## Table of outward shift of the neighbours and maximum gap near the Fermi level: aluminium vacancies

Listed below are 8 aluminium vacancies together with their outward shift of the neighbours and maximum gap near the Fermi level. The values come from PBEsol calculations performed in VASP 6.6.1.

| crystal | crystal structure | defect | mean outward shift of neighbours (Å) | max. gap near the Fermi level (eV) |
|---|---|---|---|---|
| Al3GaO6 | Cm | Al vacancy (site 3 of 3), cell of 29 atoms | 0.23 | 3.87 |
| Sc3AlN4 | Pmmm | Al vacancy, +0.75% biaxial strain in the (100) plane, cell of 31 atoms | 0.18 | 0.36 |
| ScAl2BiO6 | R3 | Al vacancy (site 2 of 2), cell of 39 atoms | 0.15 | 3.22 |
| LaAl2BiO6 | I-42m | Al vacancy, cell of 39 atoms | 0.10 | 2.77 |
| AlCuSe2 | I-42d | Al vacancy, cell of 31 atoms | −0.15 | 1.09 |
| GaAlSb2 | P-4m2 | Al vacancy, cell of 31 atoms | −0.35 | 0.35 |
| Al2CdS4 | I-4 | Al vacancy (site 1 of 2), cell of 34 atoms | −0.52 | 1.34 |
| Al3In2As5 | R3m | Al vacancy (site 1 of 3), cell of 29 atoms | −0.55 | 0.29 |

Of all entries, the Al vacancy in Al3GaO6 shows the largest maximum gap near the Fermi level (3.87 eV). At the other end stands the Al vacancy in Al3In2As5, with 0.29 eV. In general, the maximum gap near the Fermi level rises with the outward shift of the neighbours, though not in every case.

The Al vacancy in Sc3AlN4 and the Al vacancy in LaAl2BiO6 run counter to this tendency. The Al vacancy in Sc3AlN4 has the larger outward shift of the neighbours of the two, 0.18 Å against 0.10 Å, but a smaller maximum gap near the Fermi level, 0.36 eV against 2.77 eV. The 3 crystals that contain oxygen have a mean maximum gap near the Fermi level of 3.29 eV, compared with 0.69 eV for the others.